Crystals of space group P2_13: lattice parameter a and elastic constant C11

For this table I ran the unnamed code with r2SCAN on 10 crystals of space group P2_13 and took their lattice parameter a and elastic constant C11 from the output.

\begin{tabular}{lrr}
\hline
crystal & a (Å) & C11 (GPa) \\
\hline
ZrTeO & 6.078 & 160.47 \\
SnSO & 5.729 & 142.63 \\
ZrSO & 5.723 & 216.82 \\
HfSO & 5.681 & 235.91 \\
OsPb & 5.345 & 186.61 \\
RuGe & 4.854 & 260.48 \\
IrSi & 4.732 & 389.03 \\
RuSi & 4.705 & 323.57 \\
RhSi & 4.682 & 359.58 \\
CoSi & 4.383 & 416.58 \\
\hline
\end{tabular}

The elastic constant C11 ranges from 142.63 GPa for SnSO up to 416.58 GPa for CoSi. As far as I can see, elastic constant C11 tends to drop as lattice parameter a rises in this set. One case that goes against this is ZrTeO and SnSO: ZrTeO has the larger lattice parameter a of the two (6.078 Å against 5.729 Å), yet its elastic constant C11 of 160.47 GPa is higher than the 142.63 GPa of SnSO. If I take only the 4 crystals that contain silicon, the elastic constant C11 averages 372.19 GPa. The others average 200.49 GPa. In CoSi 416.58 GPa, RhSi 359.58 GPa, IrSi 389.03 GPa, the elastic constant C11 neither rises nor falls all the way down the group.